Project table of sheets that contain gallium with mean nearest-neighbour distance, layer spacing and interlayer binding energy

The table below lists the mean nearest-neighbour distance, layer spacing and interlayer binding energy of 9 sheets that contain gallium, all calculated with PBE+D3(BJ) in GPAW 26.7.0.

| crystal | form | mean nearest-neighbour distance (Å) | layer spacing (Å) | binding energy of the two layers (J/m²) |
|---|---|---|---|---|
| GaCBr | turned 180°, Br over Ga | 2.08 | 10.21 | 0.28 |
| Ga2SeS | parallel, S over a hollow | 2.42 | 7.85 | 0.28 |
| GaInS2 | turned 180°, S over a hollow | 2.45 | 7.89 | 0.28 |
| GaInSeS | turned 180°, S over Se | 2.51 | 8.71 | 0.19 |
| Ga2TeSe | turned 180°, Se over a hollow | 2.52 | 8.04 | 0.31 |
| GaInSe2 | turned 180°, Se over Se | 2.57 | 8.87 | 0.19 |
| GaInTeSe | turned 180°, Se over Te | 2.63 | 9.12 | 0.19 |
| GaTlTeSe | turned 180°, Te over Se | 2.65 | 9.12 | 0.20 |
| GaInTe2 | turned 180°, Te over Ga | 2.69 | 8.58 | 0.30 |

The mean nearest-neighbour distance ranges from 2.08 Å for GaCBr up to 2.69 Å for GaInTe2. Knowing the layer spacing of a crystal here does not tell you much about its mean nearest-neighbour distance.